This table holds the density, volume per atom and bulk modulus that I calculated for 10 crystals that contain calcium. The calculations were done with PET-MAD-S 1.6+D3(BJ) in UPET. The mean atomic mass is given by the formula and was not part of the calculations.

| crystal | density (g/cm³) | volume per atom (Å³) | bulk modulus (GPa) | mean atomic mass (u) |
|---|---|---|---|---|
| K2Ca2BrCl5 (Cmmm) | 2.2 | 31.22 | 25 | 42 |
| CaMg3Cl8 (C2/m) | 2.4 | 23.34 | 24 | 33 |
| CaS (rock salt) | 2.6 | 22.79 | 62 | 36 |
| CsRb4Ca2As3 (I4/mmm) | 3.6 | 35.80 | 23 | 78 |
| BaSrCa4F12 (C2/m) | 3.8 | 14.78 | 80 | 34 |
| BaSrCa2N2Cl2 (R3m) | 3.9 | 21.62 | 55 | 51 |
| Cs5Ca2As3 (I4/mmm) | 4.2 | 38.36 | 22 | 97 |
| SrCaSbI (P4/mmm) | 4.4 | 35.13 | 35 | 94 |
| CaHfS3 (R32) | 4.5 | 23.07 | 76 | 63 |
| CaPb3I8 (P-3m1) | 5.5 | 41.94 | 13 | 140 |

- As a rule, the bulk modulus is lower where the volume per atom is larger, though not in every case.
- SrCaSbI and CaMg3Cl8 are an exception. SrCaSbI has the larger volume per atom (35.13 Å³ against 23.34 Å³). Yet its bulk modulus is higher, at 35 GPa against 24 GPa.
- The largest value of bulk modulus in this set, 80 GPa, is that of BaSrCa4F12. The smallest, 13 GPa, is that of CaPb3I8.